**Lattice parameter b, effective hole mass and effective electron mass of crystals of space group Pm**

For this part of the report, 10 crystals of space group Pm were calculated with PBE+D3(BJ) in CP2K 2026.2, and their lattice parameter b, effective hole mass and effective electron mass are given in the table.

| crystal | b (Å) | hole mass (mₑ) | electron mass (mₑ) |
|---|---|---|---|
| SiGeSn2O8 | 3.057 | 1.8 | 0.2 |
| Si3Ge2SnN8 | 3.058 | 1.9 | 0.4 |
| Si4GeSnC2 | 3.611 | 0.3 | 0.3 |
| GaIn3S4 | 3.810 | 0.2 | 0.1 |
| GaInSe2 | 3.897 | 0.1 | 0.1 |
| Al3InAs2P2 | 4.007 | 0.2 | 0.3 |
| Bi4S4ICl3 | 4.071 | 0.7 | 0.4 |
| Zn4Te2SeS | 4.113 | 0.2 | 0.1 |
| Bi4Sb4Te5SeS6 | 4.146 | 0.2 | 0.2 |
| Bi4S4I3Cl | 4.157 | 0.5 | 0.4 |

Si3Ge2SnN8 came out with the largest effective hole mass, 1.9 mₑ, and GaInSe2 with the smallest effective hole mass, 0.1 mₑ. I found that a larger effective electron mass usually went together with a larger effective hole mass. Si4GeSnC2 and SiGeSn2O8 went against this. With 0.3 mₑ, Si4GeSnC2 had a larger effective electron mass than SiGeSn2O8, which had 0.2 mₑ. Even so, the effective hole mass of Si4GeSnC2, 0.3 mₑ, was smaller than that of SiGeSn2O8, 1.8 mₑ. Averaged over the 3 crystals that contain germanium, the effective hole mass was 1.3 mₑ. For the other crystals it was 0.3 mₑ. Calculations like these said nothing about whether the crystals can all be made. Some of them have never been more than paper structures.